Films with (010) faces that contain selenium: minimum direct gap and ionisation energy

The minimum direct gap and ionisation energy shown below were computed for 8 films with (010) faces that contain selenium using PBEsol in GPAW.

\begin{tabular}{lrrrr}
\hline
crystal & crystal structure & film & minimum direct gap (eV) & ionisation energy (eV) \\
\hline
HgPb3Te3Se(010) & Amm2 & 6.1 Å & 0.8 & 4.6 \\
Bi2Se3(010) & Pnma & 6.2 Å & 1.2 & 4.9 \\
Pb3Se2C3O7(010) & – & 8 Å, Se at the surface & 1.7 & 5.1 \\
Pb2TeSe(010) & Pmc2\_1 & 7.5 Å & 1.3 & 3.9 \\
BaAg2SnSe4(010) & I222 & 11.1 Å & 0.9 & 5.1 \\
Ge3SnTe2Se2(010) & Cm & 4.1 Å & 0.8 & 4.7 \\
Hg2SeS(010) & Cm & 8.5 Å & 0.9 & 5.6 \\
RbBSe3(010) & P2\_1/c & 12.3 Å & 1.8 & 3.8 \\
\hline
\end{tabular}

The minimum direct gap does not follow the ionisation energy in any recognizable way across these crystals. Of all entries, Hg2SeS(010) shows the highest ionisation energy and RbBSe3(010) the lowest.